### Calculated distance to the site's neighbours, change in volume per atom and density of states near the Fermi level of point defects in crystals that contain scandium

I calculated the distance to the site's neighbours, change in volume per atom and density of states near the Fermi level of 9 point defects in crystals that contain scandium with PBE, using Quantum ESPRESSO 7.5, and the values are collected below.

```
crystal  crystal structure                                          defect  mean distance to neighbours (Å)  change in volume (%)  DOS within 0.4 eV of the Fermi level (states/eV per atom)
ScH2              fluorite                                         12.5% O                           2.0574                 4.793                                                      0.327
ScN              rock salt                                         12.5% C                           2.2770                 1.434                                                      0.196
Sc3InN               Pm-3m                                          25% Pb                           3.1806                 0.256                                                      0.515
ScIr2          cubic Laves                                        6.25% Pt                           2.6439                 0.240                                                      0.774
ScCo3B2             P6/mmm                                         8.33% C                           1.9698                -0.423                                                      0.551
ScRh3B               Pm-3m                                           25% C                           2.0313                -0.469                                                      0.477
Sc3PbC              P4/mmm  25% N, −1.5% biaxial strain in the (001) plane                           2.2490                -0.509                                                      0.523
ScAg             CsCl type                      Ti-doped, cell of 32 atoms                           2.9009                -0.835                                                      1.071
ScNi2          cubic Laves                      Ti-doped, cell of 24 atoms                           2.8583                -1.106                                                      0.911
```

Broadly, the change in volume per atom falls as the density of states near the Fermi level rises across the table, though not in every case. ScIr2 with 6.25% Pt and ScRh3B with 25% C go against this. ScIr2 with 6.25% Pt has the higher density of states near the Fermi level of the two (0.774 states/eV per atom against 0.477 states/eV per atom), but its change in volume per atom of 0.240 % is larger than the -0.469 % of ScRh3B with 25% C.